The maximum shift of a host atom and defect formation energy of 10 point defects in crystals that contain calcium are listed in the table below. All values were calculated at the MACE-MPA-0 level with MACE.

```
crystal     crystal structure                                                               defect  max. shift of a host atom (Å)  defect formation energy (eV)
CaGa4O7                  C2/c                           Ga vacancy (site 1 of 2), cell of 23 atoms                           0.80                          9.63
Ca3Ag3AsP2                P-6                                         Ca vacancy, cell of 26 atoms                           0.16                          2.94
SrCaTi2O6               I-42m                                  Ti-on-Ca antisite, cell of 40 atoms                           0.54                          2.40
CsCaH3                   R-3m  Cs vacancy, −1% biaxial strain in the (111) plane, cell of 44 atoms                           0.17                          2.30
CaMnCoP2                I-4m2                                         Mn vacancy, cell of 24 atoms                           0.10                          1.22
CaGa2GeTe              P6_3mc                                  Ga-on-Te antisite, cell of 30 atoms                           0.36                          1.11
Ca3GeO                   Imma                                     H interstitial, cell of 31 atoms                           0.08                          0.27
SrCaPBr                P4/mmm                                  Ca-on-Sr antisite, cell of 32 atoms                           0.06                          0.05
CaScPt4                 F-43m                                  Ca-on-Sc antisite, cell of 24 atoms                           0.05                         -0.27
CaIn2As2             P6_3/mmc                                    Li interstitial, cell of 31 atoms                           0.10                         -0.42
```

A larger maximum shift of a host atom is generally accompanied by a higher defect formation energy, although the trend is not strict. An exception is found for the Ga-on-Te antisite in CaGa2GeTe and the Ca vacancy in Ca3Ag3AsP2. The maximum shift of a host atom of the Ga-on-Te antisite in CaGa2GeTe is larger (0.36 Å against 0.16 Å), yet its defect formation energy is lower (1.11 eV against 2.94 eV). Another deviation is observed for the Li interstitial in CaIn2As2, whose maximum shift of a host atom is larger than that of the Ca-on-Sr antisite in SrCaPBr (0.10 Å versus 0.06 Å). Nevertheless, the defect formation energy obtained for the Li interstitial in CaIn2As2, -0.42 eV, is lower than the 0.05 eV found for the Ca-on-Sr antisite in SrCaPBr. For the 3 crystals that contain oxygen, the maximum shift of a host atom averages 0.47 Å, against 0.14 Å for all other entries. The smallest maximum shift of a host atom is obtained for the Ca-on-Sc antisite in CaScPt4, with 0.05 Å, and the largest for the Ga vacancy in CaGa4O7, with 0.80 Å. All defects are neutral, and their energies refer to atoms exchanged with the pure elements.